In the table, 10 crystals of three elements are given with their refractive index at 589 nm, median optical transition energy and extinction coefficient at 193 nm, which were obtained from r2SCAN (shifted to the HSE03 gap) calculations in VASP. The mean atomic mass is not a calculated result but follows from the formula.

| crystal | structure | refractive index at 589 nm | mean atomic mass (u) | median optical transition energy (eV) | extinction coefficient at 193 nm |
|---|---|---|---|---|---|
| Al7InN8 | P-3m1 | 2.263 | 26.0 | 10.0 | 0.2 |
| ZnCN2 | R-3m | 2.168 | 26.4 | 8.2 | 1.4 |
| CdCN2 | R-3m | 2.062 | 38.1 | 8.2 | 0.9 |
| Ga3InS6 | P1 | 2.511 | 51.6 | 6.8 | 1.6 |
| GaInS3 | Cc | 2.499 | 56.1 | 6.7 | 1.5 |
| Mo3Si4Ge2 | C2 | 5.766 | 60.6 | 3.3 | 3.7 |
| GaIn3S6 | P1 | 2.527 | 60.7 | 6.6 | 1.5 |
| CaAg2S2 | P-3m1 | 2.682 | 64.0 | 6.2 | 1.7 |
| AlAgSe2 | I-42d | 2.658 | 73.2 | 6.3 | 1.5 |
| Mo3SiGe5 | C2 | 5.222 | 75.5 | 2.6 | 3.7 |

Extinction coefficient at 193 nm and median optical transition energy tend to run in opposite directions: where the extinction coefficient at 193 nm is higher, the median optical transition energy is mostly lower. Ga3InS6 and GaIn3S6 go against this. Although the extinction coefficient at 193 nm of Ga3InS6 (1.6) is higher than that of GaIn3S6 (1.5), a higher median optical transition energy is obtained for Ga3InS6: 6.8 eV against 6.6 eV. Averaged over the 3 crystals that contain nitrogen, the extinction coefficient at 193 nm is 0.8. For the remaining crystals, the average is 2.2.